This table holds calculated volume per atom and density of states near the Fermi level for 19 crystals of space group F-43m. The method is LDA, the program SIESTA.

| crystal | volume per atom (Å³) | DOS within 0.2 eV of the Fermi level (states/eV per atom) |
|---|---|---|
| Li2InRh | 14.8 | 0.346 |
| Cu2AuSb | 16.0 | 0.433 |
| CuSO4 | 19.5 | 0.959 |
| Li2InNi | 13.7 | 0.446 |
| LiMgPtSn | 16.2 | 0.264 |
| Na2InPb | 25.6 | 0.588 |
| BaAlCuH6 | 11.2 | 0.078 |
| TiCu4Ag | 12.5 | 0.673 |
| TiCu4Pt | 12.1 | 0.392 |
| Li2InPt | 15.2 | 0.341 |
| LiScAuSn | 17.5 | 0.517 |
| BaAlAuH6 | 12.4 | 0.123 |
| TiCu4Ir | 12.0 | 0.759 |
| ZrZnNi4 | 12.0 | 0.580 |
| Li2CuGe | 12.4 | 0.247 |
| LiMgAuSn | 17.4 | 0.164 |
| Li2AlPd | 13.4 | 0.356 |
| BaAlAgH6 | 12.3 | 0.062 |
| Mn2FeSb | 12.5 | 0.890 |

Across this table, density of states near the Fermi level and volume per atom are not clearly related. The mean density of states near the Fermi level is 0.088 states/eV per atom among the 3 crystals that contain barium and 0.497 states/eV per atom among the rest.